The table below lists defect formation energy and density of states near the Fermi level for 10 tantalum vacancies, all calculated with PBEsol in GPAW.

| crystal | crystal structure | defect | defect formation energy (eV) | DOS within 0.4 eV of the Fermi level (states/eV per atom) |
|---|---|---|---|---|
| Ta2V | I4/mmm | Ta vacancy, cell of 26 atoms | 3.284 | 1.4 |
| Ta3WMo3 | R3m | Ta vacancy (site 1 of 3), cell of 27 atoms | 4.420 | 0.7 |
| Ti3TaSi4 | Pmmm | Ta vacancy, cell of 31 atoms | 1.241 | 0.6 |
| TiTa2WSi4 | Pmm2 | Ta vacancy (next to 6 Si, 2 Ta and 4 W), cell of 31 atoms | 2.333 | 0.5 |
| TaNbSe2S2 | – | Ta vacancy, sheet, cell of 35 atoms | 4.055 | 0.4 |
| TaC | P6_3mc | Ta vacancy (site 2 of 2), cell of 31 atoms | 4.367 | 0.4 |
| TaNbCN | Amm2 | Ta vacancy (site 1 of 3), cell of 23 atoms | 2.933 | 0.4 |
| TiTaSi4 | Amm2 | Ta vacancy, cell of 29 atoms | 1.119 | 0.3 |
| Ta2NbSi6 | C222 | Ta vacancy, cell of 35 atoms | 3.658 | 0.3 |
| TaNbN2 | P-6 | Ta vacancy (3-fold site), cell of 35 atoms | 4.961 | 0.2 |

- In this table, the density of states near the Fermi level and the defect formation energy show no clear relation to each other.
- For the density of states near the Fermi level, the extremes are the Ta vacancy in Ta2V (1.4 states/eV per atom) and the Ta vacancy in TaNbN2 (0.2 states/eV per atom).
- Taking the 4 crystals that contain niobium on their own gives a mean density of states near the Fermi level of 0.3 states/eV per atom, against 0.7 states/eV per atom for the others.

All defects here are neutral. Their energies refer to atoms exchanged with the pure elements.